Calculated density and volume per atom of crystals that contain germanium

Calculations with SevenNet-l3i5, run in SevenNet 0.13.0, provide the density and volume per atom of the 6 crystals that contain germanium below. Unlike the other columns, the mean atomic mass follows directly from the formula, not from the calculations.

| crystal | density (g/cm³) | mean atomic mass (u) | volume per atom (Å³) |
|---|---|---|---|
| GeC3O8 (C2) | 3.490 | 19.7 | 9.385 |
| Li4GeS3O (Cmc2_1) | 2.347 | 23.6 | 16.713 |
| Sr4Al3GaGe4 (P-6m2) | 4.258 | 66.0 | 25.729 |
| Ta2NbCo3SiGe2 (Amm2) | 10.602 | 89.4 | 14.009 |
| Ni3RuSi3Ge (R3) | 7.290 | 54.3 | 12.359 |
| GeSnPb2 (P3m1) | 7.179 | 151.4 | 35.030 |

Of all entries, Ta2NbCo3SiGe2 has the highest density (10.602 g/cm³) and Li4GeS3O the lowest density (2.347 g/cm³). Crystals with a higher mean atomic mass tend to have a higher density as well, though not in every case. Against the trend, the density of Li4GeS3O is lower than that of GeC3O8, 2.347 g/cm³ against 3.490 g/cm³, although its mean atomic mass is higher, 23.6 u against 19.7 u. The atoms of Li4GeS3O weigh more on average than those of GeC3O8, but they also occupy more space (16.713 Å³ against 9.385 Å³ per atom). This makes Li4GeS3O the less dense crystal.